We calculated the electron affinity and ionisation energy of 9 sheets that contain tellurium with PBE+D3 as implemented in GPAW 26.7.0, and the table that follows reports the values obtained. Before these calculations, the crystal structures had been relaxed with PBE+D3(BJ).

\begin{tabular}{lrrr}
\hline
crystal & form & electron affinity (eV) & ionisation energy (eV) \\
\hline
Sb2TeSeS & single layer & 4.2 & 5.0 \\
Sb4Te3Se3 & 2 layers & 4.5 & 4.5 \\
Ga2TeSe & 2 layers & 3.6 & 4.7 \\
As2Te3 & 3 layers & 4.2 & 4.7 \\
Sb2Te3 & 3 layers & 4.3 & 4.6 \\
CuTe2Cl & single layer & 4.0 & 4.7 \\
Li2TeO3 & single layer & 1.5 & 5.4 \\
InTe & single layer & 3.6 & 5.2 \\
BiSbTe2Se & single layer & 4.1 & 4.9 \\
\hline
\end{tabular}

The ionisation energy and the electron affinity broadly move in opposite directions, so that crystals whose ionisation energy is higher usually have a smaller electron affinity. An exception to the trend appears when Sb2TeSeS is compared with Ga2TeSe. The ionisation energy of Sb2TeSeS, 5.0 eV, is higher than that of Ga2TeSe, 4.7 eV, and still its electron affinity is larger, 4.2 eV against 3.6 eV. For the 4 crystals that contain antimony, the mean electron affinity is 4.3 eV, and for all other crystals in the table it is 3.4 eV.